The table lists the density, density of states near the Fermi level, lattice parameter a and band gap of 6 crystals with the wurtzite structure, calculated with PBE in Quantum ESPRESSO.

```
crystal,density (g/cm³),DOS within 0.2 eV of the Fermi level (states/eV per atom),a (Å),band gap (eV)
WN,13.842,0.698,2.92,0.00
TaN,12.331,0.211,3.15,0.00
NbN,6.701,0.296,3.19,0.00
VN,5.037,0.505,3.01,0.00
CrSe,4.442,0.718,4.07,0.00
InSi,4.298,0.518,4.06,0.00
```

Among these crystals, the lattice parameter a reached its maximum of 4.07 Å for CrSe and its minimum of 2.92 Å for WN. When the crystals were compared pairwise, the one with the larger lattice parameter a usually had the lower density. The trend was broken by TaN and VN: although the lattice parameter a was larger for TaN (3.15 Å) than for VN (3.01 Å), the density of TaN was higher, at 12.331 g/cm³ against 5.037 g/cm³. Although the lattice parameter a of TaN (3.15 Å) was close to that of NbN (3.19 Å), the density differed markedly, at 12.331 g/cm³ against 6.701 g/cm³. The band gaps from PBE are typically lower than those found by measurement.